**Calculated lattice parameter b and volume per atom of crystals of space group Pm**

The following table gives the calculated lattice parameter b and volume per atom of 8 crystals of space group Pm. The calculations were carried out with MS-PBEl in VASP.

```
crystal    b (Å)  volume per atom (Å³)
Si5Sn7      4.28                  28.2
Si5Ge7      3.94                  21.7
HfTiMo2N2   3.00                  12.7
Ta2NbCN2    2.92                  11.7
Ta2RuCN2    2.92                  11.4
Ta2WCN2     2.89                  11.3
Ta2VCN2     2.85                  10.9
Si5C7       2.69                   9.4
```

The volume per atom tends to be larger where the lattice parameter b is larger. The largest lattice parameter b in the table is found for Si5Sn7 (4.28 Å), and the smallest lattice parameter b for Si5C7 (2.69 Å). Of the crystals listed, 5 contain carbon. Their mean lattice parameter b is 2.85 Å, against 3.74 Å for the others.

It should be kept in mind that these calculations say nothing about whether all of the crystals can be made. Some of them exist only on paper.